## Films that contain sulfur and their calculated electron affinity, minimum direct gap, surface energy and ionisation energy

For 8 films that contain sulfur, the table gives the electron affinity, minimum direct gap, surface energy and ionisation energy as obtained from PBEsol calculations carried out with the unnamed code.

```
crystal            crystal structure    film  electron affinity (eV)  minimum direct gap (eV)  surface energy (J/m²)  ionisation energy (eV)
Zn3Hg2SeS4(11-20)                R3m   7.9 Å                   4.394                     1.43                  0.292                    5.83
Cd3SeS2(100)                    Imm2   4.2 Å                   3.856                     2.02                  0.333                    5.88
SnSeS(110)                      Imma  10.6 Å                   5.307                     0.52                  0.339                    5.82
K2HfSb2S6(10-10)                 P-3  11.7 Å                   2.619                     1.45                  0.382                    4.07
MgCd5SeS5(10-10)                P31m  12.4 Å                   4.324                     1.79                  0.394                    6.11
Mg4Se3S(11-20)                 P-6m2   6.7 Å                   3.226                     2.34                  0.466                    5.56
KBiS2(11-20)                    R-3m   6.1 Å                   3.426                     0.83                  0.582                    4.26
CaCu2S2(11-20)                 P-3m1   7.7 Å                   2.722                     1.26                  0.675                    3.98
```

As a rule, though not always, a crystal with a larger electron affinity also has a higher ionisation energy. The trend does not hold for SnSeS(110) and Cd3SeS2(100). With 5.307 eV, SnSeS(110) has the larger electron affinity (against 3.856 eV for Cd3SeS2(100)), but its ionisation energy is lower: 5.82 eV against 5.88 eV.